Computed formation energy and bulk modulus of crystals that contain platinum

The following table gives the formation energy and bulk modulus for 9 crystals that contain platinum. These values come from SevenNet-l3i5 calculations carried out in SevenNet 0.13.0.

```
crystal      structure  formation energy (eV/atom)  bulk modulus (GPa)
PtIr2RuSi4          Pm                     −0.6742               196.7
Ni2Pd3PtSi3       Amm2                     −0.6776               189.3
Al8Co6CuPt        Pmmm                     −0.6451               178.3
PtIrSi2         P2_1/m                     −0.6865               177.9
NiPdPt2Si4          Pm                     −0.6089               158.8
Ni3PtSi2Sn2         Pm                     −0.4257               132.1
Pt4Si3Ge5        P-43m                     −0.3768               124.5
NiCu8Ag6Pt          Pm                      0.0727               124.0
Pd3PtGe4            Pm                     −0.4703               114.8
```

The formation energy spans from −0.6865 eV/atom for PtIrSi2 to 0.0727 eV/atom for NiCu8Ag6Pt. Where the bulk modulus is higher, the formation energy is usually lower. Compared with PtIrSi2, PtIr2RuSi4 has a higher bulk modulus (196.7 GPa against 177.9 GPa) but a higher formation energy (−0.6742 eV/atom against −0.6865 eV/atom), contrary to the trend.